Mean nearest-neighbour distance, band gap and formation energy of crystals that contain tin

Take 10 crystals that contain tin. Their mean nearest-neighbour distance, band gap and formation energy were worked out with r2SCAN+D3(BJ) in VASP, and that is what the table shows. The mean atomic mass isn't a result of the calculations. It follows directly from the formula.

```
crystal      structure  mean atomic mass (u)  mean nearest-neighbour distance (Å)  band gap (eV)  formation energy (eV/atom)
TaSnSe4          P-3m1                102.59                               2.6478          0.000                      −0.627
TaW2SnS8          P3m1                 76.98                               2.4627          0.000                      −0.796
Ge7Sn             Amm2                 78.39                               2.4728          0.000                       0.037
SnPb            P4/mmm                162.95                               3.0807          0.000                       0.150
ZrSnSe4           C2/m                 87.64                               2.6909          0.000                      −0.946
ZrSnS4              Cm                 56.36                               2.5533          0.441                      −1.156
Pt2Sn2SeS7          Cm                 77.58                               2.4532          1.231                      −0.547
ZrTiSn3Se10         Cm                 85.66                               2.6548          0.000                      −0.785
AgAu2Sn           Amm2                155.13                               2.8862          0.000                      −0.039
Pt3SnTe8          C2/m                143.73                               2.7277          0.000                      −0.366
```

There is a tendency here: where the mean nearest-neighbour distance is larger, the mean atomic mass is usually higher too. An exception is ZrSnS4: its mean nearest-neighbour distance is larger than that of Pt2Sn2SeS7 (2.5533 Å against 2.4532 Å), yet its mean atomic mass is lower (56.36 u against 77.58 u). Of all the crystals here, the mean nearest-neighbour distance is largest for SnPb (3.0807 Å) and smallest for Pt2Sn2SeS7 (2.4532 Å).